### Calculated band gaps across crystals of space group Pmm2

Using HSE06 in PySCF, we calculated the band gaps of 15 crystals of space group Pmm2, and the results are listed below. The geometries come from an earlier relaxation with r2SCAN. The mean atomic mass is not a calculated result. It follows directly from the formula.

```
crystal     band gap (eV)  mean atomic mass (u)
Pb2TeS              0.893                143.51
Pb2SeS              0.969                131.36
CdHgTeSe            0.211                129.89
Cd4Te2SeS           1.035                101.98
AlGa2InSb4          0.739                 96.04
In4SbAsP2           0.300                 89.74
YAgTeS              0.701                 89.11
AlInSbAs            0.730                 84.62
GaIn3As2P2          0.747                 78.25
ScAgTeS             0.597                 78.12
AlInSbP             0.822                 73.63
AlAgTeS             0.525                 73.63
In3BAs2P2           0.599                 70.88
ScCuTeS             0.152                 67.04
AlInAsP             1.758                 61.92
```

For these crystals, band gap and mean atomic mass do not follow each other in any clear way. For band gap, the extremes are AlInAsP (1.758 eV), with the largest value, and ScCuTeS (0.152 eV), with the smallest value. Keep in mind that a calculation like this cannot show whether each crystal can be made. Some are known only on paper.